For 12 crystals of space group P6_422, the density and lattice parameter a were calculated with PET-OMAD-S using UPET, and the results are given below. Unlike the other columns, the mean atomic mass follows directly from each formula.

| crystal | mean atomic mass (u) | density (g/cm³) | a (Å) |
|---|---|---|---|
| WSi2 | 80.0 | 10.0 | 4.58 |
| HfSi2 | 78.2 | 8.2 | 4.91 |
| MoSi2 | 50.7 | 6.4 | 4.57 |
| ZnTe | 96.5 | 6.4 | 4.27 |
| ZnSe | 72.2 | 5.9 | 3.95 |
| NbSi2 | 49.7 | 5.7 | 4.77 |
| HfO2 | 70.2 | 4.8 | 6.13 |
| VSi2 | 35.7 | 4.8 | 4.52 |
| MgTe | 76.0 | 4.3 | 4.41 |
| GeO2 | 34.9 | 3.5 | 5.38 |
| CO2 | 14.7 | 3.0 | 4.25 |
| SiO2 | 20.0 | 2.4 | 5.08 |

Across the table, the mean atomic mass tends to be higher in crystals whose density is higher. MoSi2 departs from this pattern relative to MgTe. Its density is higher, 6.4 g/cm³ against 4.3 g/cm³, while its mean atomic mass is lower, 50.7 u against 76.0 u. Although its atoms are heavier, MgTe is less dense than MoSi2. The reason is the volume per atom: 29.3 Å³ for MgTe against 13.2 Å³ for MoSi2. Density is mean atomic mass over volume per atom, and here the volume outweighs the mass. Splitting the table gives a mean density of 3.4 g/cm³ for the 4 crystals that contain oxygen and 6.5 g/cm³ for all others.